Listed here are 9 films that contain arsenic together with their electron affinity and band gap. The values were computed with PBEsol in GPAW 26.7.0. The structures used were those relaxed previously with PBE, a separate method.

| crystal | crystal structure | film | electron affinity (eV) | band gap (eV) |
|---|---|---|---|---|
| Al3Ga2As3P2(100) | Imm2 | 6.0 Å | 4.94 | 0.3 |
| AlGaInAs3(010) | Imm2 | 6.2 Å | 4.78 | 0.3 |
| Ga2SbAsP2(100) | Imm2 | 5.9 Å | 4.72 | 0.3 |
| In3SbAsP(100) | Imm2 | 6.6 Å | 4.41 | 0.2 |
| InAs(110) | zinc blende | 10.9 Å | 4.35 | 0.5 |
| Ga2SbAs(11-20) | P3m1 | 10.6 Å | 4.14 | 0.7 |
| Al6Ga4Sb5As5(100) | – | 8 Å, Sb at the surface | 4.09 | 0.6 |
| LiCdAs(110) | half-Heusler | 6.7 Å | 3.82 | 0.5 |
| Ga2InAsP2(100) | Imm2 | 4.0 Å | 3.67 | 1.8 |

The data indicate that a smaller electron affinity is usually found alongside a larger band gap. An exception is found in Al3Ga2As3P2(100) and In3SbAsP(100): the band gap of Al3Ga2As3P2(100) is larger (0.3 eV against 0.2 eV), but its electron affinity of 4.94 eV is larger than the 4.41 eV of In3SbAsP(100). Ga2SbAs(11-20) and LiCdAs(110) form a further pair that does not follow the tendency. For Ga2SbAs(11-20) the band gap is 0.7 eV and for LiCdAs(110) it is 0.5 eV, so the band gap of Ga2SbAs(11-20) is larger. The electron affinity of Ga2SbAs(11-20), 4.14 eV, is still larger than that of LiCdAs(110), 3.82 eV. The band gap ranges from 0.2 eV for In3SbAsP(100) to 1.8 eV for Ga2InAsP2(100).